## Volume per atom and density of crystals of space group Pmm2

For 10 crystals of space group Pmm2, volume per atom and density were computed at the EAM level with LAMMPS 22 Jul 2025, as listed below. The mean atomic mass is derived from the composition alone, not from the calculations.

| crystal | volume per atom (Å³) | mean atomic mass (u) | density (g/cm³) |
|---|---|---|---|
| Fe2Co3Pt | 11.67 | 81 | 11.5 |
| FeNiCuPd | 12.51 | 71 | 9.4 |
| FeCo2Pd | 12.23 | 70 | 9.5 |
| Fe3Ni4Pd2Pt3 | 12.56 | 100 | 13.2 |
| FeCo3Pt3Mo | 13.03 | 114 | 14.6 |
| FeCo | 11.36 | 57 | 8.4 |
| CoNiPd2 | 13.15 | 83 | 10.4 |
| FeCo2Ni | 11.15 | 58 | 8.6 |
| Ag3Au | 16.96 | 130 | 12.7 |
| AgAuPd2 | 15.80 | 129 | 13.6 |

The volume per atom ranges from 11.15 Å³ for FeCo2Ni to 16.96 Å³ for Ag3Au. A higher mean atomic mass tends to go with a larger volume per atom in this set. Fe2Co3Pt and FeNiCuPd go against this: Fe2Co3Pt has the higher mean atomic mass (81 u against 71 u), yet its volume per atom is smaller, 11.67 Å³ against 12.51 Å³. 7 entries contain iron. Their volume per atom averages 12.07 Å³, compared with 15.30 Å³ for the others.